Here we collect the distance to the site's neighbours and change in volume per atom of 12 point defects in crystals that contain nitrogen. The values come from calculations with PBE, run in the unnamed plane-wave code.

\begin{tabular}{lrrrr}
\hline
crystal & crystal structure & defect & mean distance to neighbours (Å) & change in volume (\%) \\
\hline
SiGeSnN4 & Pm & Ga-doped, cell of 28 atoms & 1.9241 & -1.74 \\
YAlGaN3 & Cm & Sn-doped, cell of 36 atoms & 2.0824 & 2.43 \\
AlGaIn2N4 & Pm & As-doped, cell of 32 atoms & 2.4338 & 4.33 \\
HfWN2 & P-6m2 & O-doped, cell of 36 atoms & 2.2827 & 0.17 \\
ScAlN2 & P-3m1 & Hf-doped, cell of 48 atoms & 2.1907 & 0.19 \\
AlGaIn5N7 & R3m & Si-doped, cell of 42 atoms & 2.4780 & 2.95 \\
AlGa7P6N2 & R3m & 14.3\% Zn & 2.0081 & -1.15 \\
Ti3Si3N8 & P-6 & B-doped, cell of 42 atoms & 1.6317 & -1.60 \\
Zr4Hf3N7 & C2/m & F-doped, cell of 28 atoms & 2.4544 & 1.17 \\
YGa2N3 & P3m1 & Al-doped, cell of 24 atoms & 1.9680 & -0.80 \\
AlGa2As2N & Pm & Cd-doped, cell of 24 atoms & 2.5269 & 1.30 \\
Zr3TiN2 & Amm2 & Ta-doped, cell of 24 atoms & 2.1857 & -1.23 \\
\hline
\end{tabular}

In this table, the change in volume per atom of As-doped AlGaIn2N4 is the largest, at 4.33 %. That of Ga-doped SiGeSnN4 is the smallest, at -1.74 %. The change in volume per atom tends to follow the distance to the site's neighbours. When the distance to the site's neighbours is larger, the change in volume per atom is mostly larger. O-doped HfWN2 and Sn-doped YAlGaN3 go against this trend. O-doped HfWN2 has the larger distance to the site's neighbours of the two, 2.2827 Å against 2.0824 Å. Yet its change in volume per atom is smaller: 0.17 % against 2.43 %. A mean change in volume per atom of 1.68 % holds for the 6 crystals that contain aluminium. The other crystals have a mean change in volume per atom of -0.67 %.